We calculated the density of states near the Fermi level and Fermi velocity of 12 crystals of two elements with PBE+SOC. The calculations were run in GPAW 26.7.0. The results are in the table. The relaxation of the structures was done beforehand, with PBE. The mean atomic mass follows from the formula alone. It is not a result of the calculations.

| crystal | structure | DOS within 0.2 eV of the Fermi level (states/eV per atom) | mean atomic mass (u) | mean Fermi velocity (×10⁵ m/s) |
|---|---|---|---|---|
| CuSn | NiAs type | 0.33 | 91.1 | 10.82 |
| YS | rock salt | 0.46 | 60.5 | 8.50 |
| LaSe | rock salt | 0.64 | 108.9 | 6.42 |
| WN | WC type | 0.55 | 98.9 | 6.36 |
| LaTe | rock salt | 0.72 | 133.3 | 6.10 |
| MoN | WC type | 0.57 | 55.0 | 5.96 |
| MoC | WC type | 0.22 | 54.0 | 5.43 |
| TiMo | Cmmm | 1.21 | 71.9 | 4.35 |
| TaNi2 | I4/mmm | 0.48 | 99.4 | 3.84 |
| NiRu | R-3m | 1.40 | 79.9 | 3.48 |
| PtMo | Pmma | 0.78 | 145.5 | 3.36 |
| TiTa | Cmmm | 1.74 | 114.4 | 3.31 |

Crystals with a higher Fermi velocity mostly have a lower density of states near the Fermi level. This is a trend, not a strict rule. An exception is LaSe. Its Fermi velocity is higher than that of MoC, at 6.42 ×10⁵ m/s against 5.43 ×10⁵ m/s. Its density of states near the Fermi level is higher, though, at 0.64 states/eV per atom against 0.22 states/eV per atom. The density of states near the Fermi level is highest for TiTa, at 1.74 states/eV per atom. It is lowest for MoC, at 0.22 states/eV per atom.